We calculated the mean nearest-neighbour distance and minimum direct gap of 12 single layers with PW91, running Quantum ESPRESSO, and the values are set out in the table below.

```
crystal	mean nearest-neighbour distance (Å)	minimum direct gap (eV)
MgI2	2.9476	3.983
NaBiCl4	2.7438	2.990
PbBi2Te4	3.1574	1.264
WSeS	2.4668	1.682
InSe	2.6769	1.462
Sc2PbTe4	2.9806	1.297
InBiTe2S	2.9048	0.753
CdI2	3.0314	2.622
SnS2	2.6029	1.762
CaHgCl4	2.7327	2.607
AgBiCl4	2.7314	1.804
MgBr2	2.6990	4.770
```

Among the crystals of the table, PbBi2Te4 had the largest mean nearest-neighbour distance, at 3.1574 Å, and WSeS the smallest, at 2.4668 Å. The mean nearest-neighbour distance and the minimum direct gap did not show any clear connection here. A similar mean nearest-neighbour distance did not mean a similar minimum direct gap. The crystals InSe and MgBr2 had a mean nearest-neighbour distance of 2.6769 Å and 2.6990 Å, but a minimum direct gap of 1.462 eV and 4.770 eV.